## Crystals that contain oxygen: transverse speed of sound and band gap

The table below holds 9 crystals that contain oxygen. Its columns give the transverse speed of sound and band gap. The values come from calculations with PBEsol in the unnamed plane-wave code.

| crystal | structure | transverse speed of sound (km/s) | band gap (eV) |
|---|---|---|---|
| Si3GeN4O2 | P1 | 5.0 | 4.188 |
| NbO2 | I4_1/a | 3.8 | 0.398 |
| Ni3SeO6 | R3 | 3.7 | 0.000 |
| TiCo2O4 | spinel | 3.1 | 0.000 |
| MgZrTa2O8 | P2 | 3.1 | 3.869 |
| Ca6Ge2SO | C2/m | 2.8 | 0.581 |
| SrPb3O4 | Pm-3m | 2.2 | 0.000 |
| LuBi2ClO4 | P4/mmm | 2.2 | 1.144 |
| Hf2SnO6 | C2 | 1.3 | 3.644 |

There is no clear tendency linking the transverse speed of sound to the band gap here.